# Calculation results for crystals of space group P321 that contain oxygen, band gap and formation energy

The table lists the band gap and formation energy of 7 crystals of space group P321 that contain oxygen. All values were calculated with PBE in VASP 6.6.1.

```
crystal         band gap (eV)  formation energy (eV/atom)
SiCO4                     5.6                       −1.64
SiGeO4                    3.7                       −2.19
Ba3Zn3P2TeO14             2.9                       −2.21
Ba3Zn3As2TeO14            2.4                       −1.87
Zn3WPb3Sb2O14             2.4                       −1.43
Hg3WPb3Sb2O14             1.7                       −1.09
ZrTiO2                    0.0                       −2.59
```

The table shows no clear relation between the formation energy and the band gap. SiCO4 has the largest band gap in the table, at 5.6 eV. ZrTiO2 has the smallest, at 0.0 eV.